**Volume per atom, Fermi velocity and density of crystals that contain phosphorus**

For 8 crystals that contain phosphorus, the table gives the volume per atom, Fermi velocity and density as calculated with PBEsol in Quantum ESPRESSO. Unlike the other columns, the mean atomic mass is not calculated but taken from the formula.

<table>
<tr><th>crystal</th><th>volume per atom (Å³)</th><th>mean atomic mass (u)</th><th>mean Fermi velocity (×10⁵ m/s)</th><th>density (g/cm³)</th></tr>
<tr><td>TiWAsP (Imm2)</td><td>15.180</td><td>84.40</td><td>2.94</td><td>9.23</td></tr>
<tr><td>TaNbP2 (Pmm2)</td><td>15.511</td><td>83.95</td><td>3.54</td><td>8.99</td></tr>
<tr><td>Hg2PCl (R3m)</td><td>27.848</td><td>116.90</td><td>3.85</td><td>6.97</td></tr>
<tr><td>OsPbAsP (P3m1)</td><td>23.662</td><td>125.83</td><td>4.65</td><td>8.83</td></tr>
<tr><td>WP (I4_1md)</td><td>14.278</td><td>107.41</td><td>4.82</td><td>12.49</td></tr>
<tr><td>Ru2P (antifluorite)</td><td>13.768</td><td>77.70</td><td>5.04</td><td>9.37</td></tr>
<tr><td>WP (NiAs type)</td><td>14.227</td><td>107.41</td><td>6.89</td><td>12.54</td></tr>
<tr><td>AlPN2 (P-4m2)</td><td>10.725</td><td>21.49</td><td>8.02</td><td>3.33</td></tr>
</table>

At the top of the range of volume per atom is Hg2PCl with 27.848 Å³. At the bottom is AlPN2 with 10.725 Å³. On the whole, the Fermi velocity is lower where the volume per atom is larger. The tendency does not hold for Hg2PCl and TiWAsP: Hg2PCl has the larger volume per atom, 27.848 Å³ against 15.180 Å³, but a higher Fermi velocity, 3.85 ×10⁵ m/s against 2.94 ×10⁵ m/s.